Computed degree of spin polarisation near the Fermi level, net spin moment per atom and Fermi velocity of crystals of space group F-43m

The table lists the degree of spin polarisation near the Fermi level, net spin moment per atom and Fermi velocity of 10 crystals of space group F-43m, calculated with r2SCAN in the unnamed plane-wave code.

\begin{tabular}{lrrr}
\hline
crystal & degree of spin polarisation (\%) & net moment per atom (μB) & mean Fermi velocity (×10⁵ m/s) \\
\hline
MnCoRhGe & 72 & 1.26 & 6.6 \\
Fe2CoSn & 58 & 1.59 & 3.2 \\
MnCoIrGe & 82 & 1.25 & 6.3 \\
Fe2CoSi & 7 & 1.30 & 3.8 \\
GaFe2Pt & 34 & 1.38 & 4.8 \\
Fe2CoGe & 41 & 1.48 & 3.7 \\
Fe2IrSn & 35 & 1.44 & 4.3 \\
Fe2CoPb & 61 & 1.69 & 3.1 \\
Fe2RuSn & 38 & 1.42 & 3.7 \\
Fe2PtPb & 22 & 1.49 & 5.3 \\
\hline
\end{tabular}

Of all entries, Fe2CoPb reaches the largest net spin moment per atom (1.69 μB), while MnCoIrGe stays at the smallest (1.25 μB). In most pairs of crystals, the one with the higher Fermi velocity has the smaller net spin moment per atom. Fe2PtPb and Fe2CoSi go against this tendency: Fe2PtPb has the higher Fermi velocity (5.3 ×10⁵ m/s against 3.8 ×10⁵ m/s), yet its net spin moment per atom is larger (1.49 μB against 1.30 μB). Fe2CoSi 1.30 μB, Fe2CoGe 1.48 μB, Fe2CoSn 1.59 μB, Fe2CoPb 1.69 μB: each step moves one element down its group, and each step raises the net spin moment per atom.